### Crystals of space group P6_3/mmc that contain platinum: density and lattice parameter a from calculation

This table reports the density and lattice parameter a of 6 crystals of space group P6_3/mmc that contain platinum, calculated with SevenNet-0 using SevenNet. As for the mean atomic mass, it is fixed by the formula and does not depend on the calculations.

```
crystal  density (g/cm³)  mean atomic mass (u)  a (Å)
Hf3Pt              15.13                182.64   5.92
LiPt2Sn            11.87                128.95   4.51
Zn3Pt2             11.09                117.26   3.92
Pt2Sn3             11.07                149.26   4.45
Pt2Sb3             10.97                151.09   4.52
Pt2Si3              9.69                 94.88   3.93
```

Among these crystals, Hf3Pt has the largest lattice parameter a, 5.92 Å, and Zn3Pt2 the smallest lattice parameter a, 3.92 Å. There is a general tendency for the lattice parameter a to be larger where the mean atomic mass is higher. This does not hold for Zn3Pt2 compared with Pt2Si3. With a higher mean atomic mass, 117.26 u versus 94.88 u, Zn3Pt2 nonetheless has a smaller lattice parameter a, 3.92 Å versus 3.93 Å.